### Computed minimum direct gap and formation energy: crystals that contain oxygen

For 6 crystals that contain oxygen, minimum direct gap and formation energy were calculated with PBEsol+D3(BJ), using Quantum ESPRESSO.

```
crystal	structure	minimum direct gap (eV)	formation energy (eV/atom)
Al4CN2O	I-42m	2.386	-1.399
Cd4SiGeO8	P3m1	1.130	-1.594
Mg4SiGeO8	P3m1	4.056	-2.662
SiO2	Ama2	5.820	-2.879
SiO2	P6_222	5.773	-2.880
SiO2	rutile	5.570	-2.897
```

- The highest formation energy belongs to Al4CN2O (-1.399 eV/atom), the lowest to SiO2 (rutile) (-2.897 eV/atom).
- A lower formation energy is mostly found in crystals whose minimum direct gap is larger.
- An exception: SiO2 (Ama2) has a larger minimum direct gap than SiO2 (rutile) (5.820 eV against 5.570 eV), while its formation energy is higher (-2.879 eV/atom against -2.897 eV/atom).

Whether each of these crystals can be made is beyond what these calculations show. Some are known only on paper.